For 8 films with (11-20) faces, the table gives the ionisation energy, electron affinity and minimum direct gap as calculated with optB88-vdW in VASP 6.6.1. Before these calculations, the structures had been relaxed with another method, PBE.

| crystal | crystal structure | film | ionisation energy (eV) | electron affinity (eV) | minimum direct gap (eV) |
|---|---|---|---|---|---|
| SnPbTe3(11-20) | R3m | 6.5 Å | 4.973 | 4.7 | 0.456 |
| Ge3C(11-20) | P3m1 | 7.3 Å | 4.691 | 4.5 | 0.465 |
| SrCaAl4Si4(11-20) | – | 8 Å, Sr at the surface | 3.703 | 3.3 | 0.594 |
| BaHfBiSb(11-20) | R3m | 4.4 Å | 4.209 | 3.4 | 0.797 |
| CaAl2Si2(11-20) | – | 8 Å, Ca at the surface | 4.149 | 3.7 | 0.836 |
| SnPbSeS(11-20) | R3m | 8.5 Å | 4.771 | 3.7 | 1.165 |
| Al2In2SbP3(11-20) | – | 8 Å, Sb at the surface | 5.351 | 4.0 | 1.383 |
| AlInP2(11-20) | – | 8 Å, P at the surface | 5.749 | 4.2 | 1.674 |

A larger electron affinity mostly goes with a higher ionisation energy in this table. Against this tendency, SnPbTe3(11-20) has a larger electron affinity than AlInP2(11-20) (4.7 eV against 4.2 eV) and still a lower ionisation energy (4.973 eV against 5.749 eV). Of all the crystals listed, AlInP2(11-20) has the highest ionisation energy (5.749 eV) and SrCaAl4Si4(11-20) the lowest (3.703 eV).